## Calculated values of band gap, extinction coefficient at 589 nm, refractive index at 193 nm and refractive index at 589 nm: crystals that contain indium

The table lists the band gap, extinction coefficient at 589 nm, refractive index at 193 nm and refractive index at 589 nm of 6 crystals that contain indium, calculated with TM in VASP. Before these calculations, the structures had been relaxed using r2SCAN.

```
crystal    structure  band gap (eV)  extinction coefficient at 589 nm  refractive index at 193 nm  refractive index at 589 nm
In6FeOs       Pmn2_1            0.3                              2.14                       0.699                        5.02
In12FeOs3       Amm2            0.3                              1.86                       0.800                        4.89
In3Fe       P4_2/mnm            0.2                              2.27                       0.501                        5.61
In2O3           R-3c            1.3                              0.22                       2.118                        2.36
In3Os       P4_2/mnm            0.4                              1.60                       0.928                        4.69
VInO3            R3c            0.0                              0.13                       2.115                        2.45
```

In terms of refractive index at 589 nm, In3Fe comes top with 5.61 and In2O3 bottom with 2.36. The ranking by refractive index at 589 nm is the exact reverse of the ranking by refractive index at 193 nm, without exception. Crystals that contain iron, of which there are 3, have a mean refractive index at 589 nm of 5.17. The rest average 3.17.